This report covers 14 films with (11-20) faces. Their mean nearest-neighbour distance and surface energy were obtained from PET-OMat-S calculations carried out in UPET and are given in the following table.

| crystal | crystal structure | film | mean nearest-neighbour distance (Å) | surface energy (J/m²) |
|---|---|---|---|---|
| CdSe(11-20) | NiAs type | 10.2 Å | 2.711 | 0.2 |
| InCuAuSb(11-20) | P3m1 | 8.6 Å | 2.660 | 0.6 |
| ZnHgS2(11-20) | R3m | 4.0 Å | 2.337 | 0.2 |
| LuF3(11-20) | P-3m1 | 3.9 Å | 2.130 | 0.2 |
| RuMoN2(11-20) | P6_3/mmc | 7.1 Å | 2.063 | 1.6 |
| Si3Ge3C2(11-20) | P3m1 | 5.0 Å | 2.043 | 0.6 |
| Si2GeC(11-20) | P6_3mc | 6.9 Å | 2.001 | 0.3 |
| WO3(11-20) | P6/mmm | 8.6 Å | 1.939 | 1.3 |
| WSiC2(11-20) | P3m1 | 9.3 Å | 1.900 | 1.8 |
| AlWN2(11-20) | P3m1 | 5.9 Å | 1.883 | 1.6 |
| MgBC(11-20) | P-6m2 | 8.5 Å | 1.868 | 1.4 |
| Si3PbC4(11-20) | P3m1 | 6.5 Å | 1.828 | 1.1 |
| MgSiN2(11-20) | R3m | 7.7 Å | 1.779 | 1.0 |
| SiC(11-20) | P3m1 | 7.7 Å | 1.737 | 2.7 |

For the 3 entries that contain tungsten, the mean surface energy amounts to 1.6 J/m², as against 0.9 J/m² for the remainder. The table shows a tendency for the mean nearest-neighbour distance to decrease as the surface energy increases, though not without exceptions. This does not hold for RuMoN2(11-20) and MgSiN2(11-20). The surface energy is 1.6 J/m² for RuMoN2(11-20) and 1.0 J/m² for MgSiN2(11-20), while the mean nearest-neighbour distance is 2.063 Å and 1.779 Å, so the mean nearest-neighbour distance of RuMoN2(11-20) is larger. The tendency is not followed by WSiC2(11-20) and Si3PbC4(11-20) either. For WSiC2(11-20) the surface energy is 1.8 J/m² and for Si3PbC4(11-20) it is 1.1 J/m², so that WSiC2(11-20) has the higher surface energy. Its mean nearest-neighbour distance, however, is larger: 1.900 Å for WSiC2(11-20) against 1.828 Å for Si3PbC4(11-20).